Band gap and electronic permittivity of crystals that contain sodium

Each of the 8 crystals that contain sodium in the table was calculated with PBE in VASP 6.6.1, and the table gives the resulting band gap and electronic permittivity. The crystal structures used here had been relaxed beforehand with PBEsol.

| crystal | band gap (eV) | electronic relative permittivity |
|---|---|---|
| NaLiCl2 (P4/mmm) | 5.650 | 2.71 |
| NaCl (rock salt) | 5.164 | 2.52 |
| Na4BrCl3 (Pm-3m) | 4.871 | 2.60 |
| Na2BrCl (P4/mmm) | 4.609 | 2.69 |
| Na4Br3Cl (Pm-3m) | 4.406 | 2.79 |
| NaLi7O4 (Cm) | 4.399 | 2.89 |
| NaBr (rock salt) | 4.210 | 2.88 |
| Na2PdH4 (I4/mmm) | 2.241 | 3.54 |

In most pairs of crystals, the one with the higher electronic permittivity has the smaller band gap. A departure from this pattern is seen for NaLiCl2 and Na4BrCl3. Their electronic permittivities are 2.71 and 2.60, so NaLiCl2 has the higher electronic permittivity, but the band gaps are 5.650 eV and 4.871 eV, so the band gap of NaLiCl2 is larger. Separating the table into crystals that contain chlorine and those that do not gives mean band gaps of 4.940 eV for the 5 in the first group and 3.617 eV for the rest. The largest band gap in the table belongs to NaLiCl2 (5.650 eV), the smallest to Na2PdH4 (2.241 eV).

The band gaps obtained with PBE are usually somewhat smaller than the measured ones.